The table below collects the calculated density of states near the Fermi level and Fermi velocity of 10 crystals that contain magnesium, obtained with PBEsol in FLEUR MaX-R8.1. The crystal structures had been relaxed with r2SCAN before these calculations.

| crystal | structure | DOS within 0.2 eV of the Fermi level (states/eV per atom) | mean Fermi velocity (×10⁵ m/s) |
|---|---|---|---|
| MgIn3 | Cu3Au type | 0.4 | 12.589 |
| MgGaIn2 | I-4m2 | 0.4 | 12.486 |
| MgGaCu2 | I-4m2 | 0.3 | 8.554 |
| MgSi | Cmcm | 0.4 | 7.248 |
| CaMg3 | Fm-3m | 0.6 | 6.375 |
| MgGeAs2 | R-3m | 0.6 | 6.225 |
| YMg3 | Fm-3m | 0.5 | 6.200 |
| MgGeP2 | R-3m | 0.5 | 5.618 |
| MgGaNi2 | Heusler | 0.6 | 5.381 |
| MgHf | R-3m | 0.7 | 3.768 |

- Between MgHf and MgIn3 lies the full spread in Fermi velocity, from 3.768 ×10⁵ m/s to 12.589 ×10⁵ m/s.
- A higher density of states near the Fermi level is, for the most part, accompanied by a lower Fermi velocity.
- For CaMg3, the density of states near the Fermi level of 0.6 states/eV per atom exceeds the 0.5 states/eV per atom of MgGeP2, yet its Fermi velocity is higher, 6.375 ×10⁵ m/s against 5.618 ×10⁵ m/s, contrary to the trend.
- In the comparison of MgIn3 with MgGaCu2, the tendency is also broken. Here MgIn3 shows the higher density of states near the Fermi level, 0.4 states/eV per atom as opposed to 0.3 states/eV per atom, but a Fermi velocity of 12.589 ×10⁵ m/s that is higher than the 8.554 ×10⁵ m/s of MgGaCu2.